For 8 crystals that contain magnesium, the table gives the effective hole mass, effective electron mass and band gap as obtained from revPBE calculations carried out with SIESTA 5.4.2. The crystal structures used here had been relaxed beforehand with PBEsol. The mean atomic mass is simply obtained from the formula, whereas the other values come from the calculations.

```json
[
  {"crystal": "MgSiO3", "structure": "C2/m", "hole mass (mₑ)": 2.76, "mean atomic mass (u)": 20.1, "electron mass (mₑ)": 0.441, "band gap (eV)": 4.6},
  {"crystal": "Mg8ZnCdO10", "structure": "C2/m", "hole mass (mₑ)": 2.03, "mean atomic mass (u)": 26.6, "electron mass (mₑ)": 0.335, "band gap (eV)": 2.9},
  {"crystal": "Mg3AlInO6", "structure": "R3m", "hole mass (mₑ)": 3.93, "mean atomic mass (u)": 28.2, "electron mass (mₑ)": 0.374, "band gap (eV)": 1.8},
  {"crystal": "MgSc4ZnO8", "structure": "F-43m", "hole mass (mₑ)": 1.12, "mean atomic mass (u)": 28.4, "electron mass (mₑ)": 0.619, "band gap (eV)": 3.8},
  {"crystal": "Mg2SiSnN4", "structure": "I-4", "hole mass (mₑ)": 1.10, "mean atomic mass (u)": 31.4, "electron mass (mₑ)": 0.267, "band gap (eV)": 2.3},
  {"crystal": "Mg4CdS5", "structure": "R3m", "hole mass (mₑ)": 0.65, "mean atomic mass (u)": 37.0, "electron mass (mₑ)": 0.263, "band gap (eV)": 2.6},
  {"crystal": "MgTa2O6", "structure": "P4_2/mnm", "hole mass (mₑ)": 1.94, "mean atomic mass (u)": 53.6, "electron mass (mₑ)": 1.680, "band gap (eV)": 2.9},
  {"crystal": "Rb2LuYMg8Sb8", "structure": "C2/m", "hole mass (mₑ)": 0.19, "mean atomic mass (u)": 80.2, "electron mass (mₑ)": 0.257, "band gap (eV)": 0.3}
]
```

Of the crystals listed, Mg3AlInO6 has the largest effective hole mass, 3.93 mₑ, and Rb2LuYMg8Sb8 the smallest, 0.19 mₑ. There is a general tendency in the table for the mean atomic mass to be lower when the effective hole mass is larger. The trend does not hold for MgTa2O6 and Mg2SiSnN4. With 1.94 mₑ, MgTa2O6 has the larger effective hole mass (against 1.10 mₑ for Mg2SiSnN4), but its mean atomic mass is higher: 53.6 u against 31.4 u.